Here we compare 10 crystals of space group P4mm. For each one the table gives the maximum atomic spin moment and Fermi velocity. The values come from PBE calculations in CP2K. PBEsol provides the relaxed structures. The calculations here start from them.

| crystal | max. spin moment of an atom (μB) | mean Fermi velocity (×10⁵ m/s) |
|---|---|---|
| MnFeNiPt | 3.74 | 4.014 |
| MgFeCuMo | 2.65 | 3.425 |
| PtRuSiGe | 0.44 | 3.320 |
| InFeCuMo | 2.41 | 3.211 |
| CoCuPtRu | 0.00 | 2.988 |
| TiAlCoIr | 0.94 | 2.916 |
| NiIrRuGe | 0.00 | 2.477 |
| CrInCuRu | 0.00 | 2.244 |
| CrInCoCu | 0.00 | 1.805 |
| CrInFeCu | 0.00 | 1.659 |

The 4 crystals that contain iron have a mean maximum atomic spin moment of 2.20 μB. The others have a mean of 0.23 μB. Crystals with a higher Fermi velocity mostly have a larger maximum atomic spin moment as well. An exception is PtRuSiGe against InFeCuMo: PtRuSiGe has the higher Fermi velocity of the two (3.320 ×10⁵ m/s against 3.211 ×10⁵ m/s), yet its maximum atomic spin moment of 0.44 μB is smaller than that of InFeCuMo (2.41 μB).